# Calculated band gap and effective electron mass of crystals that contain bromine

Calculations with rSCAN, run in Quantum ESPRESSO 7.5, supplied the band gap and effective electron mass of the 6 crystals that contain bromine collected in the table below. Before these calculations, the crystal structures had been relaxed with a different method, r2SCAN. The mean atomic mass listed in the table is not a result of the calculations. It follows directly from the chemical formula.

| crystal | structure | mean atomic mass (u) | band gap (eV) | electron mass (mₑ) |
|---|---|---|---|---|
| Cs3YBr6 | Fm-3m | 96.71 | 4.6 | 0.40 |
| CsRbCd2Br6 | Fm-3m | 92.26 | 1.2 | 0.17 |
| RbCdBr3 | cubic perovskite | 87.52 | 1.2 | 0.17 |
| NaBr | rock salt | 51.45 | 4.8 | 0.32 |
| CsCdBr3 | cubic perovskite | 97.01 | 1.1 | 0.17 |
| KBr | rock salt | 59.50 | 4.9 | 0.38 |

The 3 crystals in the table that contain cadmium have a mean effective electron mass of 0.17 mₑ, compared with 0.37 mₑ for the rest. In most cases, the crystals with the larger band gap are also the ones with the larger effective electron mass. The trend does not always hold. NaBr has a larger band gap than Cs3YBr6 (4.8 eV against 4.6 eV), yet its effective electron mass is smaller: 0.32 mₑ compared with 0.40 mₑ.